## Survey of lattice parameter a and band gap in crystals of space group P4/nmm that contain sulfur

Listed below are 10 crystals of space group P4/nmm that contain sulfur with their lattice parameter a and band gap. All values were computed with LDA using GPAW 26.7.0.

```
crystal	a (Å)	band gap (eV)
HfSiS	3.4786	0.00
ZrSiS	3.4916	0.00
ZrS	3.5496	0.00
NiS	3.6300	0.00
NaCuS	3.8060	0.43
NaLiS	3.9321	3.19
BaCuSF	3.9989	1.44
BaAgSF	4.1502	1.41
KLiS	4.1988	3.25
RbLiS	4.3012	2.90
```

The band gap and the lattice parameter a broadly increase together across the table. Compare NaLiS and BaAgSF. The band gap is larger for NaLiS (3.19 eV) than for BaAgSF (1.41 eV), while the lattice parameter a is smaller for NaLiS (3.9321 Å) than for BaAgSF (4.1502 Å). The series NaLiS 3.9321 Å, KLiS 4.1988 Å, RbLiS 4.3012 Å shows a steady rise in lattice parameter a down the group.